### Minimum direct gaps for a set of crystals of space group P3m1

The table lists the minimum direct gaps of 9 crystals of space group P3m1, calculated with PBEsol in PySCF. Prior to these calculations, the structures were relaxed with PBE+D3(BJ). The mean atomic mass is derived from the formula of each crystal and is not a calculated quantity.

| crystal | minimum direct gap (eV) | mean atomic mass (u) |
|---|---|---|
| WMoSeS3 | 1.6 | 75.82 |
| WMo3Se5S3 | 1.1 | 80.23 |
| W2SeS3 | 1.4 | 90.47 |
| LaAlO3 | 2.5 | 42.78 |
| AlBiO3 | 1.7 | 56.79 |
| HfSeS | 1.6 | 96.51 |
| AgAuI2 | 0.7 | 139.66 |
| W3MoSe4S4 | 1.0 | 90.97 |
| Mo2SeS3 | 1.3 | 61.18 |

The minimum direct gap is mostly smaller where the mean atomic mass is higher, though not in every case. The tendency does not hold for HfSeS and WMo3Se5S3. Although HfSeS has the higher mean atomic mass, 96.51 u compared with 80.23 u, its minimum direct gap of 1.6 eV is larger than the 1.1 eV of WMo3Se5S3. At 2.5 eV, the minimum direct gap of LaAlO3 is the largest in the set. That of AgAuI2, 0.7 eV, is the smallest.